Crystals that contain cobalt: maximum atomic spin moments

For a first look at crystals that contain cobalt, the table shows the maximum atomic spin moments of 15 of them, as calculated with r2SCAN+rVV10 in the unnamed plane-wave code. The crystal structures themselves come from an earlier relaxation with PBEsol, a separate method. You do not need a calculation for the mean atomic mass: it comes straight from the formula.

```
crystal,structure,max. spin moment of an atom (μB),mean atomic mass (u)
MnFe3CoNi3,Amm2,3.50,57.19
MnCoNi6,Amm2,3.42,58.25
MnFe3CoNi3,Pmm2,3.32,57.19
MnFe2Co4Ni5,Pmmm,3.20,57.99
FeCo4Pt3,I4/mmm,3.19,109.60
Fe7Co4Ni3,P4/mmm,3.05,57.34
AlInFe2Co4,R-3m,2.95,61.15
Li2CoCl4,Cmmm,2.58,30.66
VCoAsO6,Cc,2.50,31.20
Co10NiPt5,Pm,2.11,101.46
Co10NiPd5,Pm,2.10,73.76
AlCoNi2,R-3m,2.02,50.83
Nb2Co2CuAg,Pmma,1.67,79.18
TiTa2NbCo8,R3m,1.45,81.18
CaCo2P2,I4/mmm,0.69,43.98
```

Knowing the maximum atomic spin moment of a crystal here does not tell you much about its mean atomic mass. The maximum atomic spin moment runs from 0.69 μB for CaCo2P2 up to 3.50 μB for MnFe3CoNi3 (Amm2). The crystals that contain manganese, 4 in all, have a mean maximum atomic spin moment of 3.36 μB, while the other crystals have a mean of 2.21 μB.